**Computed Debye temperature and minimum optical phonon frequency, crystals that contain iridium**

The data set covers 18 crystals that contain iridium. Their Debye temperature and minimum optical phonon frequency are computed values, from PBEsol calculations run in VASP.

| crystal | structure | elastic Debye temperature (K) | min. optical phonon at Γ (cm⁻¹) |
|---|---|---|---|
| IrRu3 | Cu3Au type | 549 | 124.0 |
| Ti2IrSi2 | P4/mbm | 537 | 82.1 |
| Al3Co2Ir | P4/mmm | 530 | 126.9 |
| CoIrRuW | Pmmm | 487 | 99.0 |
| NbCoIrRu | Pmmm | 477 | 146.2 |
| TaCoIrRu | Pmmm | 439 | 124.7 |
| ZrIr2MoSi2 | Pmc2_1 | 426 | 88.6 |
| TiAlIrRu | P4mm | 426 | 145.4 |
| NbAlIr2 | P4/mmm | 422 | 106.3 |
| TiCu4Ir | F-43m | 371 | 86.2 |
| IrW7 | Pm-3 | 371 | 99.6 |
| CuIr3 | P-6m2 | 367 | 76.9 |
| AgIr3 | P4/mmm | 361 | 99.8 |
| PtIr | P4/mmm | 345 | 141.5 |
| Hf4CoIr3Sb4 | P-43m | 305 | 91.4 |
| In2Ir | I4/mcm | 242 | 65.8 |
| CaHfZnIr | F-43m | 229 | 80.3 |
| AlCuIr | half-Heusler | 126 | 179.5 |

No consistent link between minimum optical phonon frequency and Debye temperature is apparent in these data. The highest Debye temperature in the table belongs to IrRu3 (549 K), and the lowest to AlCuIr (126 K). The mean Debye temperature is 288 K for the 3 crystals that contain copper and 410 K for those that do not.